For 17 point defects in crystals that contain indium, the density of states near the Fermi level and distance to the site's neighbours were calculated with r2SCAN, using VASP 6.6.1, and are collected in the table.

| crystal | crystal structure | defect | DOS within 0.4 eV of the Fermi level (states/eV per atom) | mean distance to neighbours (Å) |
|---|---|---|---|---|
| Ti3In | P6_3/mmc | Hf-doped, cell of 24 atoms | 1.1 | 2.980 |
| InTe | rock salt | Sn-doped, cell of 32 atoms | 0.4 | 3.138 |
| InNi3Sn2 | P6/mmm | Pb-doped, cell of 36 atoms | 0.4 | 2.667 |
| TaInSe2 | P-6m2 | 11.1% Ga | 0.4 | 3.286 |
| GaIn2Te3 | P-3m1 | I-doped, cell of 24 atoms | 0.4 | 3.275 |
| Al2In | CdI2 type | Ga-doped, cell of 27 atoms | 0.4 | 3.014 |
| LuInAu2 | Heusler | Mg-doped, cell of 32 atoms | 0.4 | 2.857 |
| InAgSe2 | R-3m | 14.3% Zn | 0.4 | 2.704 |
| Na3In2Ag | Fd-3m | Au-doped, cell of 24 atoms | 0.3 | 2.920 |
| Li2InAg | F-43m | Cu-doped, cell of 32 atoms | 0.3 | 2.740 |
| In2Au | antifluorite | Si-doped, cell of 24 atoms | 0.3 | 2.682 |
| In2Ag3Sn | P4/mmm | 16.7% Li | 0.3 | 3.056 |
| SrInCdSb2 | P3m1 | 25% Sn | 0.2 | 2.933 |
| In7Pd3 | Im-3m | Sn-doped, cell of 40 atoms | 0.2 | 2.761 |
| InBi | zinc blende | Pb-doped, cell of 32 atoms | 0.1 | 3.045 |
| In3Sb2P | P3m1 | Pb-doped, cell of 24 atoms | 0.1 | 2.925 |
| In3As2N | P3m1 | S-doped, cell of 24 atoms | 0.1 | 2.746 |

TaInSe2 with 11.1% Ga shows the largest distance to the site's neighbours of the table and Pb-doped InNi3Sn2 the smallest. The density of states near the Fermi level and the distance to the site's neighbours do not appear to be related in any clear way here.